Using PBE+U in VASP, we calculated the maximum atomic spin moment and volume per atom of 21 crystals of space group Cmc2_1 that contain oxygen, and the results are listed below. For mean atomic mass, the formula is all that is needed, so this column is not a calculated property.

```
crystal,max. spin moment of an atom (μB),mean atomic mass (u),volume per atom (Å³)
Cs2CrCuO4,1.3,56,20.1
Rb2VAgO4,0.0,49,20.1
Rb2VCuO4,0.0,44,18.4
La3FeO6,4.2,57,16.1
La3NiO6,2.0,57,15.9
CrAg2OF4,2.6,45,15.2
Nb2FePbO7,3.7,51,15.0
Cr2Pb3O7,2.9,70,14.4
SrGd2Nb2O9,6.8,52,14.2
MnCr2Bi3O9,4.0,62,14.2
V5BO9,1.9,27,13.7
SrNb2Co2O9,2.9,38,13.2
CaTa2Mn2O9,3.9,47,12.9
NaLiFeO2,3.7,24,12.6
Sc2V3BiO9,1.9,40,12.4
Mg2NiOF4,1.8,25,12.3
V2Cd3O7,1.0,46,11.9
Ni3Sb2O7,1.8,44,11.8
VCo2O5,2.9,31,11.6
Sc3MnO6,3.8,29,11.3
Mg3Mn2O7,3.1,25,9.8
```

Knowing the volume per atom of a crystal in this set tells you little about its maximum atomic spin moment. The volume per atom of Cr2Pb3O7 is 14.4 Å³, almost the same as the 14.2 Å³ of SrGd2Nb2O9. Their maximum atomic spin moment values are clearly apart, though, at 2.9 μB and 6.8 μB. Of the crystals listed, 3 contain niobium. Their mean maximum atomic spin moment is 4.5 μB, while the others have a mean of 2.4 μB.